# Status of the product of resistivity and mean free path, density, elastic constant C11 and transverse speed of sound calculations for crystals of the Cu3Au type

In this round I calculated product of resistivity and mean free path, density, elastic constant C11 and transverse speed of sound for 7 crystals of the Cu3Au type using VASP with PBE, and I list the values here.

```
crystal  resistivity × mean free path (×10⁻¹⁶ Ω m²)  density (g/cm³)  C11 (GPa)  transverse speed of sound (km/s)
Zr3Al                                         15.11             5.94      148.3                             3.065
Fe3Ge                                         11.43             8.29      227.3                             2.893
Li3Cu                                         10.96             2.30       34.1                             2.291
LaPd3                                         19.24            10.05      165.8                             2.140
La3Sn                                         11.73             6.92       66.0                             1.854
LuIn3                                         11.15             8.76       82.0                             1.623
LuTl3                                         10.65            12.17       55.5                             1.012
```

- Among these results, Li3Cu has the lowest density (2.30 g/cm³) and LuTl3 the highest density (12.17 g/cm³).
- As far as I can see, the transverse speed of sound tends to run against the density: where the density is higher, the transverse speed of sound is usually lower.
- The trend does not hold for Zr3Al and Li3Cu. Although the density of Zr3Al is higher (5.94 g/cm³ compared with 2.30 g/cm³), its transverse speed of sound of 3.065 km/s is higher than the 2.291 km/s of Li3Cu.